Summary of formation energy and volume per atom across crystals that contain aluminium

The table below gives the formation energy and volume per atom of 11 crystals that contain aluminium, all calculated with MACE-MPA-0 in MACE.

```
crystal	formation energy (eV/atom)	volume per atom (Å³)
Al4Ga3InN8 (P-4)	-0.9018	11.6
AlGa3In4N8 (P3m1)	-0.2808	13.8
AlNi (P3m1)	-0.2716	12.8
AlTlP2 (R3m)	-0.1667	24.0
LaSc3Al4O12 (Im-3m)	-3.1038	10.0
Ti4TaNb2Al9 (Pmmm)	-0.3583	16.2
Al3Sb2As3P2 (R3m)	-0.1441	25.8
Sr2TaAlO6 (Fm-3m)	-3.2309	12.1
Al3Ga3Bi2SbAs3 (Cm)	-0.1762	27.3
Al2CoNi4Si3 (Amm2)	-0.4891	11.3
Al2GaInP4 (Pm)	-0.4549	22.2
```

The volume per atom is largest for Al3Ga3Bi2SbAs3, at 27.3 Å³, and smallest for LaSc3Al4O12, at 10.0 Å³. The table suggests that the formation energy tends to be higher in crystals whose volume per atom is larger, at least as a rule. There are exceptions, such as Al2GaInP4 compared with AlNi. The volume per atom is larger for Al2GaInP4, at 22.2 Å³ rather than 12.8 Å³, and yet the formation energy is lower, at -0.4549 eV/atom rather than -0.2716 eV/atom. Sr2TaAlO6 is another exception: its volume per atom is larger than that of Al2CoNi4Si3 (12.1 Å³ against 11.3 Å³), yet its formation energy is lower (-3.2309 eV/atom against -0.4891 eV/atom). The 3 crystals that contain phosphorus have a mean volume per atom of 24.0 Å³, compared with 14.4 Å³ for the rest.